Elastic constant C13 and Debye temperature of crystals that contain magnesium

Each of the 16 crystals that contain magnesium in this table has its elastic constant C13 and Debye temperature given, calculated with MACE-MPA-0 in MACE 0.3.16.

\begin{tabular}{lrr}
\hline
crystal & C13 (GPa) & elastic Debye temperature (K) \\
\hline
MgZnO2 (P-4m2) & 105.4 & 472.2 \\
Mg4ZnO5 (I4/mmm) & 102.4 & 762.0 \\
MgIn2GeO6 (P-6m2) & 100.4 & 419.6 \\
MgZn4CuO6 (P3m1) & 95.2 & 382.7 \\
MgZn5O6 (P3m1) & 92.4 & 415.9 \\
Mg3AlGaO6 (R3m) & 89.5 & 515.8 \\
Mg2ScAl3O8 (R-3m) & 89.0 & 767.5 \\
Mg2ScCuS4 (I-42m) & 53.5 & 298.2 \\
MgSnPbS3 (P3m1) & 44.2 & 252.6 \\
Mg2SeS (P3m1) & 33.5 & 288.7 \\
Mg3Si2GeAs6 (P31m) & 29.3 & 218.9 \\
MgSnAsP (R3m) & 25.9 & 212.1 \\
Mg3Cd2Te2Se3 (R3m) & 25.7 & 194.0 \\
MgSnSeC (R3m) & 25.3 & 232.4 \\
MgHgTe2 (P3m1) & 20.1 & 155.9 \\
BaMgGa (P4/nmm) & 17.9 & 192.7 \\
\hline
\end{tabular}

The Debye temperature ranges from 155.9 K for MgHgTe2 up to 767.5 K for Mg2ScAl3O8. Crystals with a higher elastic constant C13 mostly have a higher Debye temperature too. MgIn2GeO6 and Mg2ScAl3O8 go against this. MgIn2GeO6 has the higher elastic constant C13, 100.4 GPa to 89.0 GPa, while its Debye temperature of 419.6 K is lower than the 767.5 K of Mg2ScAl3O8. Mg4ZnO5 and MgIn2GeO6 have nearly the same elastic constant C13, 102.4 GPa and 100.4 GPa, but clearly different Debye temperatures: 762.0 K against 419.6 K. Mean Debye temperature: 533.7 K for the 7 crystals that contain oxygen, 227.3 K for all others.